Crystals that contain aluminium: density, mean nearest-neighbour distance and band gap

For 7 crystals that contain aluminium, we calculated the density, mean nearest-neighbour distance and band gap with r2SCAN, using VASP 6.6.1, and collect the results here. No calculation is needed for the mean atomic mass, which the formula fixes.

```
crystal     structure  density (g/cm³)  mean nearest-neighbour distance (Å)  mean atomic mass (u)  band gap (eV)
Na3AlF6         Fm-3m            2.887                               2.0243                  21.0           7.11
ScAl4InN6        C2/m            5.063                               2.0343                  29.3           2.93
AlSe           I4/mmm            4.381                               2.4780                  53.0           0.48
NaAlTeS          Pmm2            3.097                               2.4962                  52.4           0.65
Al2Pd3         I4/mmm            8.656                               2.5600                  74.6           0.00
NbAlRu2       Heusler            9.171                               2.6654                  80.5           0.00
TmAl3      Cu3Au type            5.607                               2.9686                  62.5           0.00
```

Crystals with a higher mean atomic mass tend to have a smaller band gap.